Listed are 9 films with (001) faces together with their electron affinity, ionisation energy and minimum direct gap. The values were calculated in CP2K with PBE. The structural parameters on which these values rest were obtained in an earlier relaxation with PBEsol.

| crystal | crystal structure | film | electron affinity (eV) | ionisation energy (eV) | minimum direct gap (eV) |
|---|---|---|---|---|---|
| MgHf2O5(001) | Cmcm | 15.5 Å | 1.6 | 5.447 | 4.03 |
| ScInO3(001) | C2/m | 13.1 Å | 3.7 | 6.485 | 2.90 |
| Hf2SO3(001) | – | 10 Å, S at the surface | 4.4 | 7.152 | 2.83 |
| HfO2(001) | rutile | 4.8 Å | 2.1 | 4.740 | 2.68 |
| ZrS2(001) | P2_1/c | 6.2 Å | 5.3 | 6.527 | 1.23 |
| HfSe2(001) | P2_1/c | 12.9 Å | 4.4 | 5.334 | 1.09 |
| CdSnO3(001) | Pnma | 8.2 Å | 5.9 | 6.553 | 0.67 |
| Ir2SbAsS2(001) | P2_1 | 5.9 Å | 4.4 | 4.867 | 0.50 |
| OsSe2(001) | Pa-3 | 5.9 Å | 4.5 | 4.717 | 0.23 |

The largest minimum direct gap in the table belongs to MgHf2O5(001) (4.03 eV), the smallest to OsSe2(001) (0.23 eV). A tendency can be seen for the electron affinity to be smaller in those crystals whose minimum direct gap is larger.

One departure from this pattern concerns ZrS2(001) and Ir2SbAsS2(001). The minimum direct gap of ZrS2(001) is larger (1.23 eV against 0.50 eV), while its electron affinity is larger (5.3 eV against 4.4 eV). A further exception is CdSnO3(001), whose minimum direct gap is larger than that of OsSe2(001) (0.67 eV against 0.23 eV), yet whose electron affinity, at 5.9 eV, is larger than the 4.5 eV found for OsSe2(001).